This section collects the ionisation energy and band gap of 8 sheets that contain selenium. Every value was obtained from PBEsol+D3(BJ) calculations carried out in VASP. Structural relaxation had been carried out with PBE+D3(BJ) before the properties were calculated.

```
crystal              form  ionisation energy (eV)  band gap (eV)
SnSeS        single layer                    6.14            0.9
In2SeS           2 layers                    5.81            1.2
GeAsSe           2 layers                    5.60            1.6
InSe             3 layers                    5.50            0.7
GaSe             3 layers                    5.32            1.1
Sb2TeSeS         3 layers                    5.30            0.5
As4Se3S3     single layer                    5.30            0.8
Bi3SbTe3Se3      2 layers                    5.17            0.4
```

Sorting the crystals by band gap reveals a general tendency for the ionisation energy to be higher where the band gap is larger. The trend does not hold for every pair. For GeAsSe the band gap is 1.6 eV, larger than the 0.9 eV of SnSeS, but the ionisation energy of GeAsSe is 5.60 eV, which is lower than the 6.14 eV found for SnSeS. Of the crystals listed, GeAsSe has the largest band gap (1.6 eV), while the smallest band gap belongs to Bi3SbTe3Se3 (0.4 eV).